Crystals that contain nitrogen: effective electron mass and band gap

CP2K 2026.2 calculations at the LDA level gave the effective electron mass and band gap of 11 crystals that contain nitrogen shown in the table. The geometries were taken from earlier relaxations with r2SCAN.

```
crystal,structure,electron mass (mₑ),band gap (eV)
AlIn3N4,Pm,0.073,0.4
YIn5N6,P31m,0.085,0.5
YSc2InN4,I4/mmm,0.302,0.6
YGaIn2N4,Pm,0.114,0.6
ScIn2N3,P3m1,0.141,0.7
ZrSi3GeSnN8,R3m,0.233,1.0
ZrZn4SiGeSnN8,P1,0.273,1.9
Ga3AlN4,Cm,0.213,2.3
Ga5B2N7,R3m,0.269,2.5
GaAlN2,Cm,0.253,3.0
Ga3B2N5,I-4m2,0.386,3.0
```

- The mean band gap is 0.6 eV for the 5 crystals that contain indium and 2.3 eV for all other crystals in the table.
- The effective electron mass and the band gap tend to increase together: crystals with a larger effective electron mass mostly have a larger band gap.
- One exception is YSc2InN4. Its effective electron mass is larger than that of Ga3AlN4 (0.302 mₑ against 0.213 mₑ), but its band gap, 0.6 eV, is smaller than that of Ga3AlN4, 2.3 eV.

Calculations with LDA usually underestimate band gaps compared with measured values.